### Table of density of states near the Fermi level, formation energy and volume per atom for crystals of space group R-3m

For 15 crystals of space group R-3m, the table gives density of states near the Fermi level, formation energy and volume per atom as calculated with r2SCAN in VASP.

```
crystal	DOS within 0.2 eV of the Fermi level (states/eV per atom)	formation energy (eV/atom)	volume per atom (Å³)
SnBi	0.57	0.272	29.6
GeBi2Te2Se2	0.40	0.027	28.7
GaBi	0.53	0.292	26.4
NaHg	0.42	-0.175	26.4
Cd4SnSe5	0.10	-0.603	23.8
Zn6AsP3	0.10	-0.061	18.5
Hf4WSi5	0.21	-0.369	18.3
NiPdGe4	0.36	-0.121	16.7
Al4NiRu	0.53	-0.396	15.8
TiMo3	0.75	-0.099	15.7
PdRu	1.33	0.243	14.2
ZrMoN2	0.50	-1.108	11.1
Hf2Mo2CN3	0.44	-0.895	11.0
TaMoCN	0.36	-0.510	10.8
Hf2Cr3CN4	0.19	-1.070	10.3
```

As a rule, where the formation energy is higher, the volume per atom is larger too. Exceptions exist. For PdRu, the formation energy is 0.243 eV/atom and the volume per atom 14.2 Å³, for Cd4SnSe5 they are -0.603 eV/atom and 23.8 Å³, so the formation energy of PdRu is higher while its volume per atom is smaller. For the 3 crystals that contain bismuth, the mean volume per atom is 28.2 Å³. For the rest it is 16.1 Å³. The volume per atom is largest for SnBi and smallest for Hf2Cr3CN4, at 29.6 Å³ and 10.3 Å³.